Memo on effective hole mass and volume per atom of crystals of four elements

The effective hole mass and volume per atom of 17 crystals of four elements are tabulated below. I obtained them from calculations with r2SCAN, carried out in VASP. The column with the mean atomic mass comes from the formula alone.

| crystal | hole mass (mₑ) | mean atomic mass (u) | volume per atom (Å³) |
|---|---|---|---|
| MgZnAl4O8 (Cm) | 3.44 | 23.26 | 9.72 |
| Sc2AlGaO6 (R3) | 1.62 | 28.26 | 10.41 |
| Mg3Zn2CdO6 (P3m1) | 1.28 | 34.34 | 12.52 |
| KScZr2O6 (Pmm2) | 1.93 | 36.25 | 14.17 |
| KMg4As2P (P4/mmm) | 0.65 | 39.64 | 24.68 |
| Mg3Zn2Cd3O8 (Pmm2) | 2.14 | 41.81 | 10.93 |
| Ge2SnS4O2 (P1) | 0.91 | 47.13 | 21.86 |
| Sc2ZrPbO6 (R32) | 3.00 | 48.43 | 12.91 |
| Ga4SeC2S (I-4) | 0.30 | 51.74 | 16.43 |
| Al2Ga4As3P3 (Pm) | 0.21 | 54.21 | 21.52 |
| HfW2SnO10 (Pm) | 2.11 | 58.92 | 12.85 |
| SrTiBi2O6 (R32) | 0.57 | 64.94 | 16.37 |
| Ga3In3AsP5 (P3m1) | 0.19 | 65.29 | 23.38 |
| AlGaIn6Se8 (Amm2) | 0.44 | 88.59 | 28.30 |
| Al2In4Sb3As3 (C2) | 0.10 | 91.94 | 29.60 |
| Cs2PdPt2Se4 (Fmmm) | 1.02 | 119.81 | 29.88 |
| LiAgBi2I8 (C2/m) | 1.10 | 129.00 | 39.70 |

Of all entries, MgZnAl4O8 shows the largest effective hole mass (3.44 mₑ), while Al2In4Sb3As3 shows the smallest effective hole mass (0.10 mₑ). The data show an inverse link between effective hole mass and volume per atom, although some crystals may not follow it. Not every crystal fits. Compared with Al2Ga4As3P3, LiAgBi2I8 has a larger effective hole mass (1.10 mₑ versus 0.21 mₑ) but a larger volume per atom (39.70 Å³ versus 21.52 Å³).